Change in volume per atom, distance to the site's neighbours and density of states near the Fermi level of point defects in crystals that contain copper

Given below are change in volume per atom, distance to the site's neighbours and density of states near the Fermi level of 10 point defects in crystals that contain copper, as calculated with r2SCAN using the unnamed plane-wave code.

| crystal | crystal structure | defect | change in volume (%) | mean distance to neighbours (Å) | DOS within 0.4 eV of the Fermi level (states/eV per atom) |
|---|---|---|---|---|---|
| Ti2Cu | I4/mmm | 11.1% Ni | -0.57 | 2.7518 | 0.646 |
| Al2Cu | I4/mcm | 6.25% Ta | 2.19 | 2.6425 | 0.339 |
| ThCu2 | P6/mmm | 4.17% Co | -0.29 | 2.5457 | 0.673 |
| Al3Cu2 | P-3m1 | Ni-doped, cell of 30 atoms | -0.57 | 2.5711 | 0.233 |
| AlCuPt2 | P4/mmm | 25% Si | -0.34 | 2.6883 | 0.215 |
| CaCuO2 | P4/mmm | In-doped, cell of 32 atoms | 3.00 | 2.0376 | 0.150 |
| Cu2PS4 | I-42m | As-doped, cell of 56 atoms | 0.03 | 2.1971 | 0.698 |
| ZrCuSi2 | P4/nmm | As-doped, −1% biaxial strain in the (001) plane, cell of 32 atoms | 0.57 | 2.4607 | 0.280 |
| NaCu2 | cubic Laves | Zr-doped, cell of 24 atoms | -0.31 | 2.9602 | 0.362 |
| NiCu3 | Fm-3m | Fe-doped, cell of 32 atoms | 0.69 | 2.4604 | 0.493 |

A tendency is seen: as the change in volume per atom rises, the distance to the site's neighbours mostly falls. The trend is not followed by Al2Cu with 6.25% Ta and As-doped Cu2PS4. The change in volume per atom of Al2Cu with 6.25% Ta is larger (2.19 %, against 0.03 % for As-doped Cu2PS4), while the distance to the site's neighbours of Al2Cu with 6.25% Ta, at 2.6425 Å, is larger than the 2.1971 Å of As-doped Cu2PS4.